### A table of density of states near the Fermi level and work function for single layers

The 8 single layers in the table were treated with PBE in SIESTA 5.4.2, and their density of states near the Fermi level and work function are given as calculated. Before these calculations, the geometries were relaxed with PBEsol.

| crystal | DOS within 0.2 eV of the Fermi level (states/eV per atom) | work function (eV) |
|---|---|---|
| NiPd5Br2 | 1.640 | 4.84 |
| ZnPd5Br2 | 0.836 | 4.83 |
| VPd5Br2 | 0.755 | 4.63 |
| TiClO | 0.486 | 4.95 |
| Zr3VS8 | 0.358 | 5.74 |
| Ta2SnSe2S4 | 0.249 | 5.28 |
| TiSeS | 0.192 | 5.42 |
| WMoTe4 | 0.191 | 4.30 |

Ranked by work function, the crystals show no orderly sequence in density of states near the Fermi level.